For 16 crystals that contain scandium, minimum direct gaps were calculated with PBE, using Quantum ESPRESSO 7.5. The results are tabulated below. These calculations start from structures relaxed with r2SCAN. Mean atomic mass is not a calculated result. It follows from the formula.

| crystal | structure | mean atomic mass (u) | minimum direct gap (eV) |
|---|---|---|---|
| YScTa2O8 | P2 | 51.98 | 4.28 |
| La2ScAlO6 | P4/mmm | 44.58 | 2.96 |
| Ba2ScNbO6 | P4/mmm | 50.85 | 0.78 |
| Sc5BN6 | R32 | 26.64 | 2.08 |
| YScAlN3 | Imm2 | 33.81 | 1.13 |
| KScHf2O6 | P4/mmm | 53.70 | 2.15 |
| Y2ScAlO6 | P4/mmm | 34.57 | 2.42 |
| KScSn2O6 | Amm2 | 41.75 | 2.10 |
| La2ScAlO6 | I4/m | 44.58 | 3.55 |
| ScTaPb2O6 | P4/mmm | 73.63 | 2.14 |
| ScAlO3 | R3c | 23.99 | 4.84 |
| ScN | zinc blende | 29.48 | 2.44 |
| LaScTa2O8 | P2 | 56.15 | 4.14 |
| ScNbPb2O6 | Pmm2 | 64.83 | 2.42 |
| Ca2ScNbO6 | P4/mmm | 31.40 | 1.47 |
| Sr2ScNbO6 | P4/mmm | 40.91 | 0.98 |

Sorting by mean atomic mass gives no recognisable pattern in minimum direct gap. The series Ca2ScNbO6 1.47 eV, Sr2ScNbO6 0.98 eV, Ba2ScNbO6 0.78 eV shows minimum direct gap decreasing at every step down the group. Minimum direct gap ranges from 0.78 eV for Ba2ScNbO6 to 4.84 eV for ScAlO3.